The table below lists the band gap and surface energy of 15 films with (001) faces, all calculated with r2SCAN in VASP.

| crystal | crystal structure | film | band gap (eV) | surface energy (J/m²) |
|---|---|---|---|---|
| HfTa2Si6(001) | C222 | 6.6 Å | 0.000 | 2.468 |
| NaBF4(001) | Cmcm | 6.9 Å | 8.846 | 0.191 |
| NiRuSiGe(001) | P2_1 | 13.9 Å | 0.000 | 1.853 |
| NiSi(001) | Pmmn | 9.4 Å | 0.000 | 2.025 |
| ZnF2(001) | rutile | 6.3 Å | 4.473 | 0.780 |
| BaO2(001) | I4/mmm | 16.9 Å | 2.811 | 0.341 |
| PbSe(001) | rock salt | 9.2 Å | 1.077 | 0.282 |
| AlMoB(001) | Cmcm | 7.7 Å | 0.000 | 2.959 |
| CsCl(001) | rock salt | 7.1 Å | 5.384 | 0.105 |
| Ru2SiGe(001) | P2_1 | 4.8 Å | 0.000 | 2.188 |
| Sr2PdO3(001) | Immm | 6.4 Å | 0.632 | 0.740 |
| LaBi(001) | rock salt | 13.1 Å | 0.000 | 0.511 |
| MgSe(001) | rock salt | 5.4 Å | 3.066 | 0.344 |
| CdO(001) | rock salt | 7.1 Å | 0.271 | 0.766 |
| MgS(001) | rock salt | 15.5 Å | 3.458 | 0.496 |

Of the crystals in the table, AlMoB(001) has the highest surface energy, 2.959 J/m², and CsCl(001) has the lowest, 0.105 J/m². Crystals with a higher surface energy mostly have a smaller band gap, although this is a tendency rather than a strict rule. A counterexample is found in ZnF2(001) and PbSe(001): 0.780 J/m² against 0.282 J/m² in surface energy, so ZnF2(001) has the higher surface energy, but 4.473 eV against 1.077 eV in band gap, so its band gap is larger. One more exception: the surface energy is higher for CdO(001) (0.766 J/m²) than for LaBi(001) (0.511 J/m²), but the band gap of CdO(001), 0.271 eV, is larger than the 0.000 eV found for LaBi(001). Among the crystals that contain silicon, 4 in number, the surface energy averages 2.134 J/m². The other crystals average 0.683 J/m². With a surface energy of 0.780 J/m² and 0.766 J/m², ZnF2(001) and CdO(001) are almost alike in this respect. Their band gap is not: 4.473 eV against 0.271 eV.